Below are minimum direct gap and electron affinity of 10 films that contain antimony. We calculated them with CP2K at the PBE+D3(BJ) level. Structure relaxation was done separately, with PBEsol.

| crystal | crystal structure | film | minimum direct gap (eV) | electron affinity (eV) |
|---|---|---|---|---|
| CuSbS2(100) | Pnma | 15.0 Å | 0.60 | 4.8 |
| NaSbTeSe(11-20) | R3m | 6.3 Å | 0.63 | 4.0 |
| CaCd2Sb2(10-11) | P-3m1 | 14.2 Å | 0.66 | 3.9 |
| Ga3Sb2As(100) | I-4m2 | 4.2 Å | 0.76 | 4.0 |
| GaInSbP(11-20) | R3m | 8.4 Å | 0.97 | 3.9 |
| Ga4InSbAs4(11-20) | R3m | 8.3 Å | 1.07 | 3.8 |
| Al2Ga2InSb5(11-20) | R3m | 8.8 Å | 1.13 | 4.0 |
| In2SbAs(11-20) | P3m1 | 4.4 Å | 1.55 | 3.6 |
| In5Sb2As3(11-20) | R3m | 4.4 Å | 1.58 | 3.6 |
| KSbO2(001) | C2/c | 11.5 Å | 1.85 | 2.6 |

KSbO2(001) has the largest minimum direct gap here (1.85 eV). CuSbS2(100) has the smallest (0.60 eV). A larger minimum direct gap mostly goes with a smaller electron affinity here. Al2Ga2InSb5(11-20) and CaCd2Sb2(10-11) go against this tendency. Al2Ga2InSb5(11-20) has the larger minimum direct gap (1.13 eV against 0.66 eV), but its electron affinity is larger (4.0 eV against 3.9 eV).